Formation energies of crystals that contain sulfur: Calculated Values

For 12 crystals that contain sulfur, the formation energies were calculated with rev-vdW-DF2 using Quantum ESPRESSO, and the table gives the results. Unlike the other columns, the mean atomic mass follows directly from the formula.

```
crystal,formation energy (eV/atom),mean atomic mass (u)
HS (zinc blende),0.73,17
HgPbS2 (P-6m2),-0.18,118
ZnGeS2 (P4mm),-0.24,51
Sn4TeSe3S4 (Pm),-0.37,81
Pt3Se4S2 (C2/m),-0.40,107
PtSeS (P3m1),-0.42,102
PtWS4 (P-3m1),-0.53,85
WS2 (CdI2 type),-0.68,83
NbPtS4 (P2/m),-0.69,69
NbS2 (Pa-3),-0.81,52
Hg3Bi2S2Cl8 (C2/m),-0.85,91
SrSnS3 (R3m),-0.93,61
```

Across the table, the mean atomic mass says little about the formation energy. The formation energy ranges from -0.93 eV/atom for SrSnS3 to 0.73 eV/atom for HS.